## Overview of the calculated elastic constant C33, c-axis product of resistivity and mean free path and Young's modulus of crystals that contain copper

Listed below are the elastic constant C33, c-axis product of resistivity and mean free path and Young's modulus of 9 crystals that contain copper, as calculated with PBEsol in the unnamed plane-wave code.

| crystal | structure | C33 (GPa) | c-axis product of resistivity and mean free path (×10⁻¹⁶ Ω m²) | Young's modulus (GPa) |
|---|---|---|---|---|
| In2CuAg | P-3m1 | 117.24 | 8.9 | 36.3 |
| CuAuSn2 | P-3m1 | 174.01 | 11.8 | 86.0 |
| NbAlCuAg | P4mm | 186.01 | 22.9 | 173.1 |
| Ti2GaCu | P4/mmm | 188.50 | 20.2 | 157.3 |
| Al2CuAu | P3m1 | 221.06 | 11.4 | 72.5 |
| CuPd3 | I4/mmm | 241.26 | 9.3 | 155.4 |
| Al3NiCu | P3m1 | 294.23 | 18.1 | 214.8 |
| Cu3AgPt2 | P3m1 | 305.55 | 13.6 | 190.8 |
| CuRuW2 | I4/mmm | 412.14 | 13.2 | 268.0 |

Crystals with a larger c-axis product of resistivity and mean free path tend to have a higher Young's modulus as well. One deviation is seen for NbAlCuAg compared with CuRuW2: the c-axis product of resistivity and mean free path is larger for NbAlCuAg (22.9 ×10⁻¹⁶ Ω m²) than for CuRuW2 (13.2 ×10⁻¹⁶ Ω m²), whereas the Young's modulus of NbAlCuAg (173.1 GPa) is lower than that of CuRuW2 (268.0 GPa).

For the remaining crystals the mean c-axis product of resistivity and mean free path is 12.8 ×10⁻¹⁶ Ω m², whereas for the 3 crystals that contain aluminium it is 17.5 ×10⁻¹⁶ Ω m². The largest c-axis product of resistivity and mean free path in the table is found for NbAlCuAg (22.9 ×10⁻¹⁶ Ω m²), and the smallest c-axis product of resistivity and mean free path for In2CuAg (8.9 ×10⁻¹⁶ Ω m²).